For 7 films that contain scandium we have calculated the work function and density of states near the Fermi level with revPBE, using GPAW 26.7.0, and the results are collected in the following table. The starting point for these calculations was a set of structures already relaxed with PBEsol.

```
crystal,crystal structure,film,work function (eV),DOS within 0.2 eV of the Fermi level (states/eV per atom)
Mg3Sc(111),Cu3Au type,10.3 Å,3.59,0.9
Sc3Ti2N5(001),–,"11 Å, Ti at the surface",2.92,0.3
Sc2In(10-10),–,"9 Å, Sc at the surface",3.56,0.9
ScTaGa2As2(110),F222,6.6 Å,4.07,0.4
MgSc2Ga2(100),P4/mbm,14.5 Å,3.44,0.8
ScIn3(111),Cu3Au type,10.3 Å,3.95,0.5
Sc3HfIn2(10-10),–,"9 Å, Hf at the surface",3.83,1.2
```

In the table, Sc3HfIn2(10-10) has the highest density of states near the Fermi level and Sc3Ti2N5(001) the lowest, with values of 1.2 states/eV per atom and 0.3 states/eV per atom respectively. In this table, the density of states near the Fermi level and the work function show no clear relation to each other.